For 13 films that contain scandium, the electron affinity, surface energy and ionisation energy were calculated with PBEsol, using VASP. The table collects the results.

```
crystal          crystal structure    film  electron affinity (eV)  surface energy (J/m²)  ionisation energy (eV)
Y2Sc3N5(010)                  Immm   9.3 Å                    3.27                    1.2                    3.33
YScInN3(110)                  I4mm   4.7 Å                    3.02                    1.0                    3.62
ScNiSb(110)           half-Heusler  19.2 Å                    3.82                    1.6                    3.93
ScAlN2(11-20)                 R-3m   6.0 Å                    2.84                    2.6                    4.03
Sc2InN3(100)                  C2/m   6.8 Å                    3.43                    1.1                    4.06
ScGaN2(11-20)                 P3m1  10.1 Å                    2.46                    1.4                    4.39
LiScO2(001)               P4_12_12   8.2 Å                    1.62                    1.3                    5.07
ScInSe3(11-20)            P6_3/mmc   6.5 Å                    4.44                    0.5                    5.21
Sc2O3(11-20)                   R3m  10.2 Å                    1.50                    0.8                    5.29
LaScO3(001)                   Pnma   5.6 Å                    2.15                    1.2                    5.60
ScZnAlO4(11-20)                R3m   8.0 Å                    2.83                    1.2                    5.89
ScTaO4(001)                   P2/c   5.1 Å                    3.95                    1.3                    6.86
ScGaO3(11-20)                  R3c  10.3 Å                    3.79                    1.4                    6.95
```

The surface energy does not follow the electron affinity in any clear way within this set. Of all entries, ScAlN2(11-20) shows the highest surface energy and ScInSe3(11-20) the lowest surface energy. Among the 3 crystals that contain indium, the mean surface energy is 0.9 J/m². The other crystals give a mean of 1.4 J/m².